**The distance to the site's neighbours and maximum atomic spin moment of point defects in crystals that contain titanium**

This table brings together 10 point defects in crystals that contain titanium and reports their distance to the site's neighbours and maximum atomic spin moment, which we compute with PBEsol in Quantum ESPRESSO.

| crystal | crystal structure | defect | mean distance to neighbours (Å) | max. spin moment of an atom (μB) |
|---|---|---|---|---|
| HfTiO4 | Pmn2_1 | Sc-doped, cell of 24 atoms | 2.041 | 0.125 |
| Sc2Ti2O7 | C2/m | 16.7% Pb | 2.328 | 0.128 |
| Ti2N2O | Cc | 25% C | 2.134 | 0.319 |
| BaSrTi2O6 | Amm2 | 16.7% N | 1.949 | 0.519 |
| SrTiO3 | cubic perovskite | 16.7% N | 1.984 | 0.530 |
| ZrTiPb2O6 | Amm2 | 8.33% N | 2.146 | 0.533 |
| TiSiO4 | P2/c | 12.5% N | 1.892 | 0.537 |
| TiSi3O8 | P2/m | 12.5% N | 1.824 | 0.559 |
| TiVBe4 | F-43m | 12.5% Zr | 2.680 | 1.369 |
| TiMnO3 | R3c | Ag-doped, cell of 40 atoms | 2.381 | 3.778 |

The maximum atomic spin moment and the distance to the site's neighbours show no clear relation in this table. TiSi3O8 with 12.5% N has the smallest distance to the site's neighbours of the set and TiVBe4 with 12.5% Zr the largest, with 1.824 Å and 2.680 Å.